**Computed values for crystals of space group Amm2: shear modulus, effective hole mass and Debye temperature**

Here we turn to 17 crystals of space group Amm2, whose shear modulus, effective hole mass and Debye temperature were calculated with PBE. All calculations were made in VASP 6.6.1, and the table below sets out the results.

```
crystal     shear modulus (GPa)  hole mass (mₑ)  elastic Debye temperature (K)
Al4SbP3                    40.8             0.3                            435
Mg4TeS3                    17.3             0.5                            293
Mg3ZnTeS3                  19.5             0.4                            290
NbInPb2O6                  23.6             0.8                            234
MgZn2CdO4                  29.2             0.5                            339
Na4Ag2SbAs                 14.6             0.4                            212
MgZn3TeS3                  25.6             0.3                            296
Mg2Zn2TeS3                 22.0             0.4                            290
Al4AsP3                    45.2             0.3                            491
Mg2ZnCdO4                  29.5             2.5                            364
Al4SbAsP2                  39.3             0.3                            403
Al4SbAs3                   36.2             0.2                            350
Al4As3P                    41.6             0.3                            413
K4Ag2AsP                   10.5             1.7                            190
Li2TaNbO6                  21.1             3.3                            301
K4Ag2SbAs                   9.1             1.5                            165
Na4Au2SbAs                 13.6             0.3                            176
```

Crystals with a higher shear modulus tend to have a higher Debye temperature as well, though the rule is not without exceptions. The tendency does not hold for NbInPb2O6 and Mg4TeS3. Here the crystal with the higher shear modulus, NbInPb2O6 (23.6 GPa against 17.3 GPa), has the lower Debye temperature: 234 K against 293 K. The shear modulus spans a range from 9.1 GPa for K4Ag2SbAs up to 45.2 GPa for Al4AsP3.